Here is what I got for 17 films with (100) faces. The table lists their ionisation energy, electron affinity, band gap and surface energy, all calculated with r2SCAN+D3(BJ)-ATM in the unnamed code.

```
crystal          crystal structure    film  ionisation energy (eV)  electron affinity (eV)  band gap (eV)  surface energy (J/m²)
Al2GaInN4(100)                 I-4   4.6 Å                    4.58                    3.43          1.148                  2.648
In2AgAsSe2(100)              I-4m2   4.3 Å                    4.75                    4.17          0.588                  0.469
AgSbS(100)                    Pnma   6.2 Å                    4.93                    4.36          0.566                  0.385
Ga2InAs3(100)                 Imm2   4.1 Å                    5.39                    3.51          1.878                  0.618
Li2MgZrO4(100)               I-4m2   8.4 Å                    5.52                    1.17          4.349                  1.169
Ag2S3(100)                    Fdd2  12.0 Å                    5.58                    4.40          1.185                  0.588
AlGa2As3(100)                 Imm2   4.0 Å                    5.60                    3.60          1.996                  0.716
SrTiO3(100)                 I4/mcm   5.6 Å                    5.70                    2.16          3.546                  1.240
CsCSN(100)                    Pnma  12.3 Å                    5.78                    0.90          4.875                  0.191
Ag3AsS4(100)                Pmn2_1  15.5 Å                    5.91                    4.58          1.332                  0.444
HfO2(100)                 P4_2/nmc  14.4 Å                    6.00                    1.64          4.362                  1.476
BaZrO3(100)                 I4/mcm   9.0 Å                    6.12                    2.05          4.079                  1.488
Mg2ZnCd2S5(100)               Imm2   8.0 Å                    6.35                    3.62          2.733                  0.648
BiVO4(100)                I4_1/amd   7.3 Å                    7.67                    4.24          3.425                  0.451
SrCl2(100)                    Pnnm   6.6 Å                    7.73                    1.91          5.824                  0.358
CaSO4(100)                    Cmcm  10.5 Å                    7.76                    1.31          6.448                  0.447
ScHfTaO6(100)               P4_2nm   7.2 Å                    7.94                    4.08          3.862                  1.529
```

The electron affinity and the band gap run against each other fairly well: a larger electron affinity mostly means a smaller band gap, with some exceptions. It doesn't hold for every pair. For BiVO4(100) I get an electron affinity of 4.24 eV and a band gap of 3.425 eV, for Al2GaInN4(100) an electron affinity of 3.43 eV and a band gap of 1.148 eV, so BiVO4(100) has the larger electron affinity but its band gap is larger.

I get a mean band gap of 0.918 eV for the 4 crystals that contain silver and 3.733 eV for all others. In2AgAsSe2(100) and BiVO4(100) are a good example that a similar electron affinity doesn't mean a similar band gap. The electron affinity values are 4.17 eV and 4.24 eV, the band gap values 0.588 eV and 3.425 eV. Of all the entries, CaSO4(100) comes out with the largest band gap (6.448 eV), while the smallest band gap belongs to AgSbS(100) (0.566 eV).